Recorded below are the electron affinity and band gap of 10 films that contain tin. Every value was calculated with PBE+D3 using CP2K 2026.2. The structures used here come from an earlier relaxation carried out with PBEsol.

```json
[
  {"crystal": "CdSnO3(0001)", "crystal structure": "R-3", "film": "15.0 Å", "electron affinity (eV)": 4.997, "band gap (eV)": 1.510},
  {"crystal": "GeSnO4(010)", "crystal structure": "Cmmm", "film": "13.1 Å", "electron affinity (eV)": 6.402, "band gap (eV)": 0.972},
  {"crystal": "SnPbOF2(100)", "crystal structure": "Pmmn", "film": "11.9 Å", "electron affinity (eV)": 3.351, "band gap (eV)": 2.531},
  {"crystal": "Mg2SiSnN4(100)", "crystal structure": "I-4", "film": "11.8 Å", "electron affinity (eV)": 5.112, "band gap (eV)": 0.215},
  {"crystal": "SnSiO4(110)", "crystal structure": "C222_1", "film": "15.3 Å", "electron affinity (eV)": 5.903, "band gap (eV)": 2.613},
  {"crystal": "SiGe2Sn(010)", "crystal structure": "Fmm2", "film": "4.9 Å, H-capped", "electron affinity (eV)": 3.663, "band gap (eV)": 1.391},
  {"crystal": "Cd2SnO4(010)", "crystal structure": "Pbam", "film": "10.0 Å", "electron affinity (eV)": 5.226, "band gap (eV)": 0.723},
  {"crystal": "SiGe3Sn2(11-20)", "crystal structure": "P3m1", "film": "6.3 Å, H-capped", "electron affinity (eV)": 3.175, "band gap (eV)": 1.217},
  {"crystal": "SnO2(010)", "crystal structure": "Pbca", "film": "9.7 Å", "electron affinity (eV)": 6.675, "band gap (eV)": 1.564},
  {"crystal": "Si3GeSn2(11-20)", "crystal structure": "P3m1", "film": "4.1 Å, H-capped", "electron affinity (eV)": 2.995, "band gap (eV)": 2.031}
]
```

SnSiO4(110) shows the largest band gap in the table (2.613 eV), Mg2SiSnN4(100) the smallest (0.215 eV). Ordering the crystals by band gap does not bring the electron affinity into any recognisable order.